Table of net spin moment per atom and Fermi velocity: crystals of four elements

Using VASP, the net spin moment per atom and Fermi velocity of 8 crystals of four elements were calculated with PBE. The results are set out in the table below. The calculations use structures that had previously been relaxed with PBEsol.

```
crystal           net moment per atom (μB)  mean Fermi velocity (×10⁵ m/s)
CaMnBiBr (Pmm2)                      1.228                           1.759
MnNiRhSn (F-43m)                     1.056                           4.092
MgFeCuMo (P4mm)                      0.588                           3.220
CrFeAsP (P3m1)                       0.588                           3.287
CaTiAsBr (Pmm2)                      0.455                           2.653
NaTiNCl (R3m)                        0.252                           1.567
CoCuAgMo (F-43m)                     0.231                           1.933
TiRuCN (P4/mmm)                      0.063                           3.350
```

There is no obvious connection here between Fermi velocity and net spin moment per atom.